### Calculated maximum shift of a host atom and density of states near the Fermi level of sodium vacancies

Listed below are 7 sodium vacancies together with their maximum shift of a host atom and density of states near the Fermi level. These values were obtained from calculations with PBEsol performed in GPAW.

```
crystal,crystal structure,defect,max. shift of a host atom (Å),DOS within 0.4 eV of the Fermi level (states/eV per atom)
Na6TlBi,R-3m,"Na vacancy (next to 1 Bi, 10 Na and 3 Tl), cell of 31 atoms",1.1,0.415
Na2Li4InSb,R-3m,"Na vacancy, cell of 31 atoms",0.7,0.339
Na2BrN,P-6m2,"Na vacancy (next to 6 Br), cell of 31 atoms",0.2,0.330
Na6GeSe,P-6m2,"Na vacancy (9-fold site), cell of 23 atoms",0.6,0.304
NaPt3B,P6/mmm,"Na vacancy (14-fold site), cell of 29 atoms",0.4,0.297
NaGa4,I4/mmm,"Na vacancy, cell of 24 atoms",0.1,0.261
NaAlSi,P4/nmm,"Na vacancy, cell of 23 atoms",0.1,0.200
```

In most cases, a larger maximum shift of a host atom was accompanied by a higher density of states near the Fermi level. A comparison of the Na vacancy in Na6GeSe and the Na vacancy in Na2BrN gave a contrary result: the Na vacancy in Na6GeSe had a larger maximum shift of a host atom (0.6 Å, against 0.2 Å for the Na vacancy in Na2BrN), but its density of states near the Fermi level was lower (0.304 states/eV per atom, against 0.330 states/eV per atom). The density of states near the Fermi level was highest for the Na vacancy in Na6TlBi, at 0.415 states/eV per atom, and lowest for the Na vacancy in NaAlSi, at 0.200 states/eV per atom.